This table reports calculated density, formation energy and mean nearest-neighbour distance for 11 crystals that contain hafnium. The calculations used PBEsol in VASP. Mean atomic masses were determined from the formulas and are not computed results.

| crystal | structure | density (g/cm³) | mean atomic mass (u) | formation energy (eV/atom) | mean nearest-neighbour distance (Å) |
|---|---|---|---|---|---|
| Zr2HfNbO8 | R-3m | 7.6 | 48.49 | −3.2683 | 2.16 |
| HfTi3NbN5 | R3m | 8.1 | 48.50 | −1.7998 | 2.14 |
| Hf2TiWO8 | C222 | 7.7 | 59.72 | −2.9979 | 2.00 |
| Lu2HfSiO7 | Cm | 7.2 | 60.77 | −3.4045 | 1.84 |
| ZrHf2Ti5N4 | Amm2 | 7.8 | 61.96 | −1.4309 | 2.10 |
| Hf2SiN4 | R3m | 9.2 | 63.01 | −1.4429 | 1.87 |
| HfTiCN | I-4m2 | 9.7 | 63.09 | −1.4722 | 2.19 |
| HfWS4 | Cmmm | 6.8 | 81.76 | −0.8824 | 2.40 |
| Cs2HfCdBr6 | P-3m1 | 5.2 | 103.61 | −1.4314 | 2.93 |
| Zr3Hf3AlSn | R-3 | 9.5 | 119.35 | −0.2782 | 2.80 |
| Hf2CoAuSn2 | R3m | 11.8 | 141.72 | −0.5933 | 2.59 |

Across the table, mean atomic mass and mean nearest-neighbour distance tend to increase together: crystals with a higher mean atomic mass mostly have a larger mean nearest-neighbour distance. Hf2SiN4 and Zr2HfNbO8 run counter to this trend. The mean atomic mass is 63.01 u for Hf2SiN4 and 48.49 u for Zr2HfNbO8, whereas the mean nearest-neighbour distance is 1.87 Å and 2.16 Å, so that the mean nearest-neighbour distance of Hf2SiN4 is smaller despite its higher mean atomic mass. The smallest mean nearest-neighbour distance in the table is that of Lu2HfSiO7 (1.84 Å), and the largest mean nearest-neighbour distance is that of Cs2HfCdBr6 (2.93 Å).